Below are 7 arsenic-doped crystals that contain sulfur, each with its density of states near the Fermi level, distance to the site's neighbours and change in volume per atom as calculated with GFN1-xTB in tblite 0.8.0.

```
crystal     crystal structure                      defect  DOS within 0.4 eV of the Fermi level (states/eV per atom)  mean distance to neighbours (Å)  change in volume (%)
NbW2MoS8                P-6m2  As-doped, cell of 36 atoms                                                       0.35                             2.55                −1.399
TaMo3S8                 P-6m2  As-doped, cell of 36 atoms                                                       0.37                             2.61                −1.676
TiMoS4                  P-6m2  As-doped, cell of 24 atoms                                                       0.75                             2.63                −2.807
NbW3S8                   Pmm2  As-doped, cell of 24 atoms                                                       0.38                             2.53                −2.392
NbMoS4                  P-6m2  As-doped, cell of 24 atoms                                                       0.61                             2.62                −3.098
TaW2MoS8                P-6m2  As-doped, cell of 36 atoms                                                       0.28                             2.54                −1.723
NbMo3Se4S4               P3m1  As-doped, cell of 36 atoms                                                       0.43                             2.61                −1.690
```

The change in volume per atom ranges from −3.098 % for As-doped NbMoS4 up to −1.399 % for As-doped NbW2MoS8. Crystals with a larger change in volume per atom mostly have a lower density of states near the Fermi level. As-doped TaW2MoS8 and As-doped TaMo3S8 are one counterexample. The change in volume per atom of As-doped TaMo3S8 (−1.676 %) is larger than that of As-doped TaW2MoS8 (−1.723 %), but the density of states near the Fermi level of As-doped TaMo3S8 (0.37 states/eV per atom) is higher than that of As-doped TaW2MoS8 (0.28 states/eV per atom).